### Band gap and ionisation energy for a set of sheets that contain tin

Collected here are the band gap and ionisation energy of 9 sheets that contain tin, as obtained from LAK calculations in VASP 6.6.1. Structural relaxation had already been done with PBE+D3(BJ), and the calculations use those structures.

```json
[
  {"crystal": "SnS2", "form": "4 layers", "band gap (eV)": 2.1, "ionisation energy (eV)": 7.08},
  {"crystal": "ZrSnN2Cl2", "form": "2 layers", "band gap (eV)": 1.9, "ionisation energy (eV)": 7.44},
  {"crystal": "ZrSn3S8", "form": "2 layers", "band gap (eV)": 1.4, "ionisation energy (eV)": 7.09},
  {"crystal": "SnSeS", "form": "3 layers", "band gap (eV)": 1.4, "ionisation energy (eV)": 6.48},
  {"crystal": "SnSe2", "form": "single layer", "band gap (eV)": 1.3, "ionisation energy (eV)": 6.33},
  {"crystal": "TiSn4S10", "form": "2 layers", "band gap (eV)": 1.2, "ionisation energy (eV)": 6.96},
  {"crystal": "Hf2SnSe3S3", "form": "2 layers", "band gap (eV)": 0.9, "ionisation energy (eV)": 6.30},
  {"crystal": "GeSn2Se6", "form": "2 layers", "band gap (eV)": 0.9, "ionisation energy (eV)": 6.16},
  {"crystal": "ZrSn3Se8", "form": "single layer", "band gap (eV)": 0.7, "ionisation energy (eV)": 6.36}
]
```

In most cases, a crystal with a higher ionisation energy also has a larger band gap. Compared with Hf2SnSe3S3, ZrSn3Se8 has the higher ionisation energy (6.36 eV against 6.30 eV). Even so, its band gap is smaller: 0.7 eV against 0.9 eV. The band gap spans from 0.7 eV for ZrSn3Se8 up to 2.1 eV for SnS2. For SnS2, the ionisation energy is 7.08 eV and the band gap is 2.1 eV. For ZrSn3S8, the ionisation energy is nearly the same at 7.09 eV, while the band gap is clearly different at 1.4 eV.